The following table presents calculated values of the maximum atomic spin moment and volume per atom for 11 crystals that contain iron. The calculations were performed in VASP with PBE.

| crystal | max. spin moment of an atom (μB) | volume per atom (Å³) |
|---|---|---|
| Fe3TeO6 (R3) | 3.7 | 11.4 |
| MnFe2Ni7Pt2 (Pmmm) | 3.5 | 12.1 |
| Fe2PtRu (P4/mmm) | 2.9 | 13.7 |
| Fe4CoNi2Pt (P4mm) | 2.9 | 12.2 |
| FeNiPtMo (P4mm) | 2.8 | 13.6 |
| Fe2Co6Ni6PdPt (I4mm) | 2.8 | 11.7 |
| Ca5Fe2Ge2 (Pbam) | 2.2 | 24.7 |
| Ca2FePd2Sb4 (I4/mmm) | 2.2 | 23.3 |
| Hf2Fe3Tc (P6_3/mmc) | 1.7 | 14.7 |
| LaFeB2 (P4_1) | 1.2 | 15.3 |
| Mn2FeP12 (P-1) | 0.7 | 14.7 |

As a general tendency, rather than a rule, the crystals with a larger maximum atomic spin moment are those with a smaller volume per atom. Ca5Fe2Ge2 departs from this tendency: its maximum atomic spin moment is larger than that of Mn2FeP12 (2.2 μB against 0.7 μB), yet its volume per atom is larger (24.7 Å³ against 14.7 Å³).